**Distance to the site's neighbours, density of states near the Fermi level and change in volume per atom of point defects in crystals that contain carbon, a worked exercise**

The distance to the site's neighbours, density of states near the Fermi level and change in volume per atom of 10 point defects in crystals that contain carbon appear in the table that follows. They come from calculations with r2SCAN, carried out in VASP 6.6.1.

```
crystal,crystal structure,defect,mean distance to neighbours (Å),DOS within 0.4 eV of the Fermi level (states/eV per atom),change in volume (%)
Si3Ge4Sn3C2,Pmm2,12.5% As,2.521,0.15,0.4
ZrTiCN,R3m,"Hf-doped, cell of 28 atoms",2.258,0.29,-0.3
HfTi2CN2,P3m1,12.5% P,2.388,0.33,4.8
HfMoCN,P3m1,"O-doped, cell of 36 atoms",2.279,0.36,0.2
LaBC,I4mm,"Ca-doped, cell of 24 atoms",2.922,0.38,-1.4
ZrVC2,R-3m,"Ta-doped, cell of 28 atoms",2.197,0.39,1.7
TaC,P6_3mc,"P-doped, cell of 32 atoms",2.388,0.41,2.8
Ti2SnC,P6_3/mmc,25% Ta,2.203,0.46,0.7
Nb4P3C,P3m1,16.7% S,2.616,0.47,0.2
NbMoC2,P-3m1,11.1% Ta,2.263,0.58,0.0
```

The change in volume per atom does not follow the distance to the site's neighbours in any obvious way here.